The table gives the density, volume per atom and formation energy calculated for 13 crystals of space group P3m1. The calculations were performed with GPAW 26.7.0 at the PBEsol level.

| crystal | density (g/cm³) | volume per atom (Å³) | formation energy (eV/atom) |
|---|---|---|---|
| YInN2 | 5.8 | 16.451 | −0.796 |
| Li2Ga2InAs | 4.9 | 19.197 | −0.254 |
| LiInSe2 | 4.5 | 25.717 | −0.763 |
| Al2WMoN4 | 7.3 | 11.071 | −0.686 |
| InCoAgPd3 | 10.9 | 15.231 | −0.107 |
| AlW | 11.2 | 15.589 | 0.143 |
| PdPtTe2Se2 | 9.2 | 21.552 | −0.382 |
| BaSrHgAs2 | 6.4 | 29.942 | −0.802 |
| Si5C7 | 3.3 | 9.324 | 0.414 |
| Al2InAs2P | 4.1 | 23.670 | −0.356 |
| ZrSi4Ge2C3 | 4.5 | 14.069 | 0.040 |
| Ti2VSiC4 | 3.9 | 11.794 | −0.024 |
| CoNiRuGe6 | 7.8 | 15.470 | −0.187 |

The formation energy ranges from −0.802 eV/atom for BaSrHgAs2 to 0.414 eV/atom for Si5C7. Crystals with a higher formation energy tend to have a smaller volume per atom. This tendency does not hold for AlW and Al2WMoN4. Although AlW has the higher formation energy of the two (0.143 eV/atom against −0.686 eV/atom), its volume per atom, 15.589 Å³, is larger than that of Al2WMoN4, 11.071 Å³. These calculations do not reveal whether each of the crystals can be produced. Several of them have so far been described only on paper.